A table of minimum direct gaps for crystals that contain indium

LAK calculations performed in VASP provide the minimum direct gaps of the 8 crystals that contain indium collected here. A note on structures. These were relaxed with PBE before the calculations here. The mean atomic mass is listed for reference. It was not computed. It is fixed by the formula.

| crystal | structure | mean atomic mass (u) | minimum direct gap (eV) |
|---|---|---|---|
| LuIn3O6 | Cm | 62 | 2.346 |
| Al2GaIn2Sb5 | Imm2 | 96 | 0.707 |
| ScAl2InN4 | P2/m | 34 | 2.556 |
| Al3InO6 | R3 | 29 | 4.590 |
| InAlSb2 | R3m | 96 | 0.846 |
| AlGaInP3 | Cm | 51 | 2.437 |
| AlGa6InN8 | P-42m | 42 | 2.172 |
| GaInP2 | Pmc2_1 | 62 | 1.750 |

In this set, Al3InO6 has the largest minimum direct gap: 4.590 eV. Al2GaIn2Sb5 lies at the other end, with 0.707 eV. A rough rule holds in this set. A larger minimum direct gap tends to come with a lower mean atomic mass. Treat it as a tendency only. The trend does not hold for every pair. Compare LuIn3O6 with AlGa6InN8. The minimum direct gap of LuIn3O6 is 2.346 eV, that of AlGa6InN8 is 2.172 eV. But the mean atomic mass of LuIn3O6 is higher, at 62 u against 42 u.